Below are 9 sheets that contain iodine. For each, the table gives band gap and mean nearest-neighbour distance, calculated with PBEsol in CP2K.

| crystal | band gap (eV) | mean nearest-neighbour distance (Å) |
|---|---|---|
| HgI2 | 1.8 | 2.834 |
| ZnSnI2Br4 | 1.4 | 2.671 |
| ZnSnI4Br2 | 1.0 | 2.733 |
| ZnSnI6 | 0.8 | 2.835 |
| ZnGeI6 | 0.2 | 2.800 |
| NbIN | 0.0 | 2.352 |
| PdPtAsI | 0.0 | 2.553 |
| VIN | 0.0 | 2.241 |
| TaIN | 0.0 | 2.338 |

The largest mean nearest-neighbour distance belongs to ZnSnI6 (2.835 Å). The smallest mean nearest-neighbour distance belongs to VIN (2.241 Å). Look at mean nearest-neighbour distance and band gap side by side. A larger mean nearest-neighbour distance usually comes with a larger band gap. Not every crystal fits. ZnSnI6 has a larger mean nearest-neighbour distance than ZnSnI2Br4 (2.835 Å against 2.671 Å), but a smaller band gap (0.8 eV against 1.4 eV). HgI2 and ZnSnI6 have nearly the same mean nearest-neighbour distance, 2.834 Å and 2.835 Å. Their band gap differs clearly: 1.8 eV against 0.8 eV.